Below are the maximum zone-centre phonon frequency without LO shift and density of 11 crystals that contain calcium. They were calculated with SevenNet, using SevenNet-0.

| crystal | structure | max. phonon at Γ, no LO shift (cm⁻¹) | density (g/cm³) |
|---|---|---|---|
| Ca2MgF6 | Immm | 383.4 | 3.166 |
| KCaBi | P4/nmm | 164.5 | 3.800 |
| Ca2IN | R-3m | 341.6 | 3.934 |
| CaSbBr | Fmmm | 168.6 | 4.417 |
| SrCaCr2O4 | I4/mmm | 524.4 | 4.476 |
| CaNbO3 | cubic perovskite | 610.7 | 4.531 |
| Ca2ZrSnO6 | P4/mmm | 795.6 | 4.594 |
| Ca2ZnCdO4 | P4/mmm | 418.8 | 5.115 |
| SrCaRu2O6 | P4/mmm | 637.0 | 5.708 |
| Ca2HfRuO6 | P4/mmm | 759.0 | 5.822 |
| CaMoPb2O6 | Fm-3m | 792.2 | 7.249 |

At 795.6 cm⁻¹, Ca2ZrSnO6 showed the highest maximum zone-centre phonon frequency without LO shift of the table. KCaBi showed the lowest maximum zone-centre phonon frequency without LO shift, at 164.5 cm⁻¹. As a tendency, the maximum zone-centre phonon frequency without LO shift was higher for crystals with a higher density. One exception was CaSbBr: its density was higher than that of Ca2MgF6 (4.417 g/cm³ against 3.166 g/cm³), yet its maximum zone-centre phonon frequency without LO shift was lower (168.6 cm⁻¹ against 383.4 cm⁻¹). The mean maximum zone-centre phonon frequency without LO shift was 648.2 cm⁻¹ for the 7 crystals that contain oxygen, and 264.5 cm⁻¹ for the rest.